Results for crystals of four elements: maximum atomic spin moments

We calculated the maximum atomic spin moments of 10 crystals of four elements with revPBE, using FLEUR, and collect the results here. We took the structures as relaxed with PBEsol and did not relax them again. The column with the mean atomic mass needs no calculation, since it follows from the formula.

| crystal | structure | mean atomic mass (u) | max. spin moment of an atom (μB) |
|---|---|---|---|
| Zr2Ta3CrN6 | P3m1 | 71.78 | 2.2 |
| HfVCu2O4 | P4/mmm | 52.56 | 2.1 |
| MnCoNiPt | Imma | 91.91 | 3.0 |
| FeCoNiPt | Pmmm | 92.14 | 2.9 |
| MnNiPtRu | Pmmm | 102.45 | 2.9 |
| NbMnSi2Pb2 | C2/m | 103.07 | 3.6 |
| Fe6Si3Ge2Sn | P3m1 | 56.94 | 1.2 |
| MnCrTeS | P3m1 | 66.65 | 3.6 |
| FeNiPdPt | Pmmm | 104.01 | 3.2 |
| BaSrRu2O6 | Fm-3m | 52.31 | 1.0 |

As a rule, the mean atomic mass is higher where the maximum atomic spin moment is larger, with some exceptions. The trend does not hold for MnCrTeS and MnNiPtRu. With 3.6 μB against 2.9 μB, MnCrTeS has the larger maximum atomic spin moment, and still its mean atomic mass, at 66.65 u, is lower than that of MnNiPtRu, at 102.45 u. The mean maximum atomic spin moment is 3.3 μB for the 4 crystals that contain manganese and 2.1 μB for all others.

Whether all of these crystals can actually be made is not something these calculations tell us. Some exist only on paper.